The band gaps of 13 crystals of space group R32 were obtained from PBE calculations performed with GPAW 26.7.0 and are collected in the table. The calculations were based on structures relaxed in advance with PBEsol. Unlike the other quantities, the mean atomic mass follows from the composition alone and was not obtained from the calculations.

| crystal | mean atomic mass (u) | band gap (eV) |
|---|---|---|
| V2In3As3 | 84 | 0.00 |
| GaInTe3 | 113 | 0.00 |
| Au5Sn | 184 | 0.00 |
| SrTi2B2O7 | 26 | 0.22 |
| KLiBi2O6 | 56 | 0.28 |
| Ta2CuAgO6 | 63 | 0.78 |
| YAlSe3 | 71 | 1.09 |
| Ga3InO6 | 42 | 1.92 |
| SrTiAl2O6 | 29 | 1.93 |
| MgTiO3 | 24 | 2.73 |
| MgGeO3 | 29 | 2.93 |
| AlGaO3 | 29 | 4.05 |
| AlGaB2O6 | 21 | 4.63 |

A larger band gap is, in most cases, accompanied by a lower mean atomic mass. Not every pair fits. For Ga3InO6 the band gap is 1.92 eV and the mean atomic mass is 42 u. For SrTi2B2O7 they are 0.22 eV and 26 u. The mean atomic mass of Ga3InO6 is higher, although its band gap is larger.

The band gaps from PBE are in most cases smaller than those found by measurement. No conclusion on whether each of these crystals can be made is drawn from calculations of this kind. Some exist only on paper.